Maximum gap near the Fermi level and defect formation energy for a set of point defects in crystals that contain oxygen

Calculations with PBE in VASP 6.6.1 gave the maximum gap near the Fermi level and defect formation energy of 8 point defects in crystals that contain oxygen, which are listed here.

```
crystal     crystal structure                                               defect  max. gap near the Fermi level (eV)  defect formation energy (eV)
CuAgO                    Cmme                  Cu-on-Ag antisite, cell of 24 atoms                                0.27                         −0.32
WO3                    P4/nmm            O vacancy (next to 2 W), cell of 31 atoms                                1.18                          0.88
MgIn2O4                spinel                     H interstitial, cell of 29 atoms                                1.62                          1.28
MgAl4CdO8               F-43m  O vacancy (next to 3 Al and 1 Cd), cell of 27 atoms                                2.03                          4.15
Zn2Al3InO8                 Cm            O vacancy (site 2 of 8), cell of 27 atoms                                1.10                          4.80
Al2GaInO6               P-3m1  O vacancy (next to 1 Al and 3 Ga), cell of 29 atoms                                1.28                          5.13
Li6ZnO4              P4_2/nmc                          O vacancy, cell of 43 atoms                                2.57                          5.25
Zr2SiGeO8                 I-4           Zr vacancy (site 1 of 2), cell of 23 atoms                                3.14                         16.05
```

At 16.05 eV, the defect formation energy of the Zr vacancy in Zr2SiGeO8 is the highest in the set. That of the Cu-on-Ag antisite in CuAgO, −0.32 eV, is the lowest. Crystals with a higher defect formation energy tend to have a larger maximum gap near the Fermi level. The tendency does not hold for the O vacancy in Zn2Al3InO8 and the H interstitial in MgIn2O4. The defect formation energy of the O vacancy in Zn2Al3InO8 is higher, 4.80 eV against 1.28 eV, but its maximum gap near the Fermi level, 1.10 eV, is smaller than that of the H interstitial in MgIn2O4, 1.62 eV. All defects are neutral, and their energies refer to atoms exchanged with the pure elements.